The table lists the minimum optical phonon frequency, formation energy and maximum zone-centre phonon frequency without LO shift of 15 crystals of four elements, calculated with MACE-MPA-0+D3(BJ) in MACE.

```
crystal                min. optical phonon at Γ (cm⁻¹)  formation energy (eV/atom)  max. phonon at Γ, no LO shift (cm⁻¹)
Bi3SbTe5Se (Cm)                                     39                       -0.24                                166.87
Bi2Sb2Te3Se3 (C2/m)                                 44                       -0.28                                183.36
SrMgFeH6 (F-43m)                                   162                       -0.47                               1870.70
Be3Cd3Se5S (P3m1)                                   15                       -0.60                                568.07
Mg2Zn4Se5S (P3m1)                                   29                       -0.88                                326.52
Al4Ga4PN7 (Cm)                                      92                       -0.90                                742.04
MgZn2CdS4 (Pm)                                      48                       -0.97                                346.42
ZrHf2SnS8 (P2/m)                                    26                       -1.37                                331.19
SiSn2PbO8 (C2)                                      52                       -1.80                                857.57
Hf2SiGeO8 (R3m)                                   -103                       -2.85                                984.88
BaTi2PbO6 (Pmm2)                                   -54                       -2.92                                764.63
MgTaNbO6 (P4_2nm)                                  -45                       -2.94                                861.28
La2Hf3Ag2O10 (I4/mmm)                             -110                       -3.03                                756.04
SrTiAl2O6 (I-42m)                                 -306                       -3.04                                787.20
Ba2Ti3PbO9 (P4/mmm)                               -178                       -3.04                                706.30
```

Averaged over the 7 crystals that contain oxygen, the formation energy is -2.80 eV/atom. Averaged over the others, it is -0.71 eV/atom. Crystals with a higher minimum optical phonon frequency mostly have a higher formation energy as well. SiSn2PbO8 and Be3Cd3Se5S run against this tendency. SiSn2PbO8 has the higher minimum optical phonon frequency, 52 cm⁻¹ against 15 cm⁻¹, but its formation energy, -1.80 eV/atom, is lower than the -0.60 eV/atom of Be3Cd3Se5S. Convention: a minus sign on a phonon frequency marks it as imaginary. Any such value means that the structure, as given, is not stable.